Calculated values (PBEsol, SIESTA) of the minimum optical phonon frequency, elastic constant C44, maximum zone-centre phonon frequency without LO shift and Poisson's ratio are tabulated for 11 crystals of space group I-4m2.

| crystal | min. optical phonon at Γ (cm⁻¹) | C44 (GPa) | max. phonon at Γ, no LO shift (cm⁻¹) | Poisson's ratio |
|---|---|---|---|---|
| Mg3Hg2Te5 | 18 | 14.3 | 286 | 0.36 |
| Mg2Cd3TeS4 | 22 | 17.2 | 362 | 0.38 |
| Zn2Cd3TeS4 | 27 | 20.9 | 308 | 0.37 |
| In5Sb3As2 | 33 | 28.2 | 207 | 0.30 |
| SrZnAu5 | 34 | 26.8 | 207 | 0.38 |
| Mg7Se2S5 | 46 | 24.0 | 397 | 0.36 |
| In3As2P | 49 | 36.9 | 301 | 0.30 |
| ScTaSi2O8 | 116 | 111.3 | 1033 | 0.30 |
| HfNbO4 | 122 | 20.6 | 624 | 0.43 |
| NiCu2Ag | 147 | 86.0 | 263 | 0.36 |
| NbAlO4 | 169 | 50.4 | 712 | 0.34 |

- A tendency is seen for the elastic constant C44 to be higher in crystals whose minimum optical phonon frequency is higher.
- HfNbO4 and In5Sb3As2 run against this. HfNbO4 has the higher minimum optical phonon frequency (122 cm⁻¹ against 33 cm⁻¹), but its elastic constant C44, 20.6 GPa, is lower than the 28.2 GPa of In5Sb3As2.
- The tendency is also not followed by NbAlO4 when compared with ScTaSi2O8. Although a higher minimum optical phonon frequency is recorded for NbAlO4 (169 cm⁻¹, against 116 cm⁻¹ for ScTaSi2O8), its elastic constant C44 of 50.4 GPa is lower than that of ScTaSi2O8, which is 111.3 GPa.
- The highest elastic constant C44 in the table is found for ScTaSi2O8 (111.3 GPa), the lowest for Mg3Hg2Te5 (14.3 GPa).
- The 3 crystals that contain tellurium have a mean elastic constant C44 of 17.5 GPa, the others one of 48.0 GPa.